The table below gives the distance to the site's neighbours, change in volume per atom and substitution energy of 9 indium-doped crystals, calculated with SevenNet-0 in SevenNet.

```json
[
  {"crystal": "MgO", "crystal structure": "rock salt", "defect": "In-doped, cell of 32 atoms", "mean distance to neighbours (Å)": 2.31, "change in volume (%)": 4.723, "substitution energy (eV)": 4.9},
  {"crystal": "TiRuO4", "crystal structure": "Cmmm", "defect": "In-doped, cell of 24 atoms", "mean distance to neighbours (Å)": 2.15, "change in volume (%)": 3.020, "substitution energy (eV)": 4.9},
  {"crystal": "Ni2Ge", "crystal structure": "P6_3/mmc", "defect": "In-doped, cell of 36 atoms", "mean distance to neighbours (Å)": 2.64, "change in volume (%)": 1.517, "substitution energy (eV)": 0.6},
  {"crystal": "AlGa5N6", "crystal structure": "Cm", "defect": "In-doped, cell of 48 atoms", "mean distance to neighbours (Å)": 2.12, "change in volume (%)": 1.360, "substitution energy (eV)": 1.7},
  {"crystal": "WN", "crystal structure": "P6_3/mmc", "defect": "In-doped, cell of 32 atoms", "mean distance to neighbours (Å)": 2.33, "change in volume (%)": 0.746, "substitution energy (eV)": 1.8},
  {"crystal": "Zr2AlN", "crystal structure": "P6_3/mmc", "defect": "In-doped, cell of 32 atoms", "mean distance to neighbours (Å)": 3.17, "change in volume (%)": 0.721, "substitution energy (eV)": 0.0},
  {"crystal": "Si2Sn", "crystal structure": "I-4m2", "defect": "In-doped, cell of 30 atoms", "mean distance to neighbours (Å)": 2.59, "change in volume (%)": 0.169, "substitution energy (eV)": 0.3},
  {"crystal": "Si5Sn3", "crystal structure": "R3m", "defect": "In-doped, cell of 32 atoms", "mean distance to neighbours (Å)": 2.65, "change in volume (%)": 0.144, "substitution energy (eV)": 0.3},
  {"crystal": "Zn2Cd3HgS6", "crystal structure": "Cm", "defect": "In-doped, cell of 36 atoms", "mean distance to neighbours (Å)": 2.51, "change in volume (%)": 0.111, "substitution energy (eV)": -0.2}
]
```

The largest distance to the site's neighbours in the table belongs to In-doped Zr2AlN, at 3.17 Å, and the smallest to In-doped AlGa5N6, at 2.12 Å. As a rule, the substitution energy is lower where the distance to the site's neighbours is larger, though the trend is not strict.

One exception is In-doped Si5Sn3. Its distance to the site's neighbours of 2.65 Å is larger than the 2.51 Å of In-doped Zn2Cd3HgS6, but its substitution energy, 0.3 eV, is higher than that of In-doped Zn2Cd3HgS6, −0.2 eV. Compare In-doped MgO (distance to the site's neighbours 2.31 Å, substitution energy 4.9 eV) with In-doped WN (distance to the site's neighbours 2.33 Å, substitution energy 1.8 eV): the first property is nearly equal, the second is not.